## Status of the change in volume per atom and distance to the site's neighbours calculations for point defects in crystals that contain phosphorus

Below are the change in volume per atom and distance to the site's neighbours for 9 point defects in crystals that contain phosphorus. I obtained every value from PET-OMat-S calculations run in UPET 0.3.1.

```
crystal,crystal structure,defect,change in volume (%),mean distance to neighbours (Å)
WP,WC type,12.5% S,-0.002,2.47
GaIn2P3,P3m1,16.7% Si,1.597,2.56
AlIn2PN2,P3m1,"Ge-doped, cell of 36 atoms",0.619,2.47
In2AsP,Cm,"11.1% Se, −1.5% biaxial strain in the (10-10) plane",0.842,2.75
Al3GaP4,Pmn2_1,16.7% Sn,3.193,2.57
YP,rock salt,"Ba-doped, cell of 32 atoms",2.950,3.01
BaCuP,P6_3/mmc,12.5% Zn,0.747,2.46
Al7InAs2P6,C2,"Ge-doped, cell of 32 atoms",-0.038,2.42
TaNbP2,Imm2,16.7% Si,0.990,2.60
```

Among these results, Ge-doped Al7InAs2P6 has the smallest change in volume per atom (-0.038 %) and Al3GaP4 with 16.7% Sn the largest change in volume per atom (3.193 %). Broadly, a crystal with a larger change in volume per atom also has a larger distance to the site's neighbours in these results. The trend fails for GaIn2P3 with 16.7% Si and In2AsP with 11.1% Se. GaIn2P3 with 16.7% Si leads in change in volume per atom, 1.597 % to 0.842 %, and yet its distance to the site's neighbours of 2.56 Å is smaller than the 2.75 Å of In2AsP with 11.1% Se.